**Calculated density, Debye temperature and longitudinal speed of sound for crystals with the bcc structure**

For 6 crystals with the bcc structure I calculated the density, Debye temperature and longitudinal speed of sound with PBE, using the unnamed code. The results are in the table.

| crystal | density (g/cm³) | elastic Debye temperature (K) | longitudinal speed of sound (km/s) |
|---|---|---|---|
| Ba | 3.61 | 104.8 | 2.14 |
| Ta | 16.44 | 258.4 | 4.18 |
| W | 18.91 | 368.1 | 5.15 |
| Fe | 8.16 | 485.4 | 6.18 |
| Mo | 10.08 | 452.4 | 6.43 |
| Cr | 7.48 | 607.3 | 7.58 |

W has the highest density in the table, 18.91 g/cm³, and Ba has the lowest density, 3.61 g/cm³. I see no clear relation between Debye temperature and density in this table.